Computed density of states near the Fermi level, work function and maximum atomic spin moment of films with (0001) faces that contain cobalt

The table below lists the density of states near the Fermi level, work function and maximum atomic spin moment of 6 films with (0001) faces that contain cobalt. All values were calculated with LDA in SIESTA.

```
crystal	crystal structure	film	DOS within 0.2 eV of the Fermi level (states/eV per atom)	work function (eV)	max. spin moment of an atom (μB)
CoNi2(0001)	CdI2 type	6.0 Å	1.43	4.97	1.68
Co(0001)	–	10 Å, Co at the surface	0.99	5.01	1.63
Co3Ni2(0001)	–	10 Å, Ni at the surface	1.22	4.98	1.58
Co2Cu5(0001)	–	14 Å, Co at the surface	0.78	5.28	1.60
Co3Cu2(0001)	–	10 Å, Cu at the surface	0.87	5.18	1.53
Co3Pd2(0001)	–	10 Å, Pd at the surface	1.10	5.41	1.71
```

Broadly, the work function moves against the density of states near the Fermi level: a higher density of states near the Fermi level mostly goes with a smaller work function. Co3Pd2(0001) and Co3Cu2(0001) show an exception. The density of states near the Fermi level is higher for Co3Pd2(0001) (1.10 states/eV per atom, against 0.87 states/eV per atom for Co3Cu2(0001)), yet the work function of Co3Pd2(0001) is larger: 5.41 eV against 5.18 eV.